Data on crystals that contain germanium: formation energy, mean nearest-neighbour distance and minimum optical phonon frequency

For 6 crystals that contain germanium, the formation energy, mean nearest-neighbour distance and minimum optical phonon frequency were calculated with AM05 using SIESTA 5.4.2, and the results are given below.

| crystal | structure | formation energy (eV/atom) | mean nearest-neighbour distance (Å) | min. optical phonon at Γ (cm⁻¹) |
|---|---|---|---|---|
| Ge2SeS | R-3m | −0.26 | 2.73 | −80.8 |
| CdGeN2 | R-3m | 0.62 | 1.88 | 77.4 |
| ZnGeN2 | R3m | −0.16 | 1.88 | 115.6 |
| MgGeN2 | R3m | −0.46 | 1.89 | 147.1 |
| TaGe2Pb | Pmm2 | 0.72 | 2.66 | −81.2 |
| Si2Ge3Pb | I-4m2 | 0.17 | 2.49 | 43.4 |

A higher minimum optical phonon frequency is, as a rule, accompanied by a smaller mean nearest-neighbour distance. MgGeN2 and CdGeN2 go against this tendency. The minimum optical phonon frequency of MgGeN2 is higher (147.1 cm⁻¹ against 77.4 cm⁻¹), yet its mean nearest-neighbour distance is larger: 1.89 Å against 1.88 Å. Negative entries in the phonon table denote imaginary frequencies, which show that the structure is not stable in this form.